We consider 9 films that contain carbon. Their minimum direct gap and surface energy were computed in CP2K 2026.2 at the PBE level and are listed below.

| crystal | crystal structure | film | minimum direct gap (eV) | surface energy (J/m²) |
|---|---|---|---|---|
| BaCO3(11-20) | R3m | 5.4 Å | 4.04 | 0.45 |
| Sc2SeC(11-20) | P3m1 | 5.7 Å | 0.97 | 0.71 |
| TiSiC2(11-20) | P3m1 | 4.9 Å | 0.50 | 2.03 |
| PbCO3(001) | Pnma | 4.3 Å | 3.32 | 0.26 |
| Si2GeC(010) | Cm | 6.9 Å | 0.47 | 1.02 |
| Ag4GeCS6(010) | Cm | 11.8 Å | 0.86 | 0.05 |
| Cs2PdC2(11-20) | P-3m1 | 5.8 Å | 1.32 | 0.15 |
| Si3Ge2C(11-20) | P3m1 | 3.6 Å | 0.72 | 0.46 |
| SrHfCO(11-20) | R3m | 3.4 Å | 0.85 | 0.99 |

Crystals with a larger minimum direct gap tend to have a lower surface energy. The rule is not strict. Not every pair follows this. BaCO3(11-20) has a minimum direct gap of 4.04 eV, and Ag4GeCS6(010) one of 0.86 eV. The surface energy of BaCO3(11-20) is higher, however, at 0.45 J/m² compared with 0.05 J/m². In minimum direct gap, Ag4GeCS6(010) and SrHfCO(11-20) are nearly alike, at 0.86 eV and 0.85 eV. In surface energy they differ clearly, at 0.05 J/m² and 0.99 J/m².